Density, minimum direct gap and mean nearest-neighbour distance computed for crystals of space group P3m1

Below you will find 12 crystals of space group P3m1, each with its density, minimum direct gap and mean nearest-neighbour distance as calculated in CP2K 2026.2 with LDA.

```
crystal	density (g/cm³)	minimum direct gap (eV)	mean nearest-neighbour distance (Å)
InB2PN2	5.019	0.5	1.660
ZnCd3S4	4.808	1.0	2.431
ZrSnS4	4.367	1.4	2.541
AlGa2Sb3	5.259	0.4	2.626
In3BN4	6.593	0.2	1.921
Si5PbC6	5.223	2.3	1.883
ScSbTe3	5.418	0.9	2.815
Zn2Cd4Se3S3	5.273	0.6	2.464
AlGaBN3	4.567	3.6	1.722
AlBiS3	4.803	1.4	2.417
Ge2SnS3	4.909	0.3	2.599
Al3BN4	3.375	4.8	1.745
```

The density is highest for In3BN4 (6.593 g/cm³) and lowest for Al3BN4 (3.375 g/cm³). There is a tendency for a higher density to go with a smaller minimum direct gap. It is a tendency, not a strict rule. An example that does not fit is ScSbTe3, whose density of 5.418 g/cm³ is higher than the 4.909 g/cm³ of Ge2SnS3, while its minimum direct gap, at 0.9 eV, is larger than the 0.3 eV of Ge2SnS3. A further case is Si5PbC6 compared with ZnCd3S4. Its density is higher, 5.223 g/cm³ rather than 4.808 g/cm³, while its minimum direct gap is larger, 2.3 eV rather than 1.0 eV. A similar density does not guarantee a similar minimum direct gap. AlGa2Sb3 and Si5PbC6 sit at 5.259 g/cm³ and 5.223 g/cm³, yet their minimum direct gap values are 0.4 eV and 2.3 eV. Averaged over the 4 crystals that contain aluminium, the density is 4.501 g/cm³. For the remaining crystals the mean is 5.201 g/cm³.